### Defect formation energy and maximum gap near the Fermi level in point defects in crystals that contain lead, computed values

Here you find calculated defect formation energy and maximum gap near the Fermi level for 14 point defects in crystals that contain lead. The method is r2SCAN, and the program is VASP 6.6.1.

```
crystal	crystal structure	defect	defect formation energy (eV)	max. gap near the Fermi level (eV)
Pb6SeS5	P2/m	Se-on-S antisite (site 3 of 3), cell of 24 atoms	0.004	0.6
BaPbO3	Imma	H interstitial, cell of 31 atoms	-0.786	0.2
PbSb2S3O3	Cm	Pb-on-Sb antisite, cell of 27 atoms	2.319	1.6
MgPb2Se2S	P-3m1	S vacancy, cell of 23 atoms	2.439	0.8
Pb4Se3S	P4/mmm	Se interstitial, cell of 33 atoms	1.472	0.6
CdPb3Se3S	R3m	Pb-on-S antisite, cell of 32 atoms	3.323	0.5
Pb4Te2SeS	Pmm2	S-on-Te antisite (site 1 of 2), cell of 32 atoms	-0.258	0.7
Mg3Pb4Se4S3	R3m	Pb-on-Mg antisite (site 3 of 3), cell of 42 atoms	1.694	0.7
Pb2TeSe	C2/m	Se vacancy (site 2 of 2), cell of 35 atoms	2.729	0.2
Al2SnPbO6	R3	Al vacancy (site 2 of 2), cell of 39 atoms	7.843	1.2
MoPbO4	I4_1/a	Pb vacancy, cell of 23 atoms	5.855	1.9
Pb5Se2S3	R-3m	Se vacancy, cell of 29 atoms	2.525	0.4
Ba2TiPbO6	P4mm	Ti interstitial, cell of 31 atoms	-1.718	1.6
CaMo2PbO8	I-4	H interstitial, cell of 25 atoms	1.088	1.8
```

Take the 8 crystals that contain selenium. On average, their maximum gap near the Fermi level is 0.6 eV. The other crystals average 1.4 eV. We find no clear link between defect formation energy and maximum gap near the Fermi level in this data. We treat neutral defects only. The energies assume exchange of atoms with the pure elements.